## Table of films that contain zinc with surface energy and band gap

This table covers 11 films that contain zinc. For each crystal it gives the surface energy and band gap. The values come from calculations with PBE in the unnamed plane-wave code.

| crystal | crystal structure | film | surface energy (J/m²) | band gap (eV) |
|---|---|---|---|---|
| ZnAgPt2(110) | P4/mmm | 4.0 Å | 1.42 | 0.0 |
| MnZnPd4(010) | P2_1/m | 4.1 Å | 1.39 | 0.0 |
| ZnAlInO4(11-20) | R3m | 6.6 Å | 0.99 | 1.7 |
| Mg2ZnCdO4(010) | Cm | 6.7 Å | 0.96 | 1.8 |
| ZnSnO3(001) | C2/m | 22.9 Å | 0.77 | 1.6 |
| Mg2ZnAg(110) | Heusler | 7.0 Å | 0.75 | 0.0 |
| MgZnCd2S2O2(110) | Amm2 | 7.0 Å | 0.64 | 1.5 |
| LiZnP(110) | half-Heusler | 10.2 Å | 0.59 | 1.2 |
| ZnCdO2(110) | P4/mmm | 6.9 Å | 0.40 | 0.0 |
| MgZn4S5(11-20) | R3m | 3.9 Å | 0.33 | 3.0 |
| ZnCd3Te2Se2(11-20) | P3m1 | 11.1 Å | 0.10 | 1.3 |

ZnAgPt2(110) has the highest surface energy, with 1.42 J/m². ZnCd3Te2Se2(11-20) has the lowest, with 0.10 J/m². Compare the band gap with the surface energy. No clear pattern appears. Averaged over the 4 crystals that contain cadmium, the surface energy is 0.53 J/m². Averaged over the others, it is 0.89 J/m².